The table lists 6 crystals that contain barium together with their heat capacity at 300 K and volume per atom. All values were calculated with PBEsol in Quantum ESPRESSO.

```
crystal,structure,isobaric heat capacity at 300 K (J/(K·mol of atoms)),volume per atom (Å³)
BaCl2,Pnma,25,28.441
BaCl2,fluorite,25,31.629
BaAuSb,P6_3/mmc,25,30.121
BaSi2,CdI2 type,23,24.492
BaLiP,P6_3/mmc,23,24.755
BaSr2Al3Si3H3,R3,19,19.052
```

The heat capacity at 300 K and the volume per atom tend to move together. A crystal with a higher heat capacity at 300 K usually has a larger volume per atom as well. The largest volume per atom in this set belongs to BaCl2 (fluorite), and the smallest volume per atom belongs to BaSr2Al3Si3H3. Their values are 31.629 Å³ and 19.052 Å³.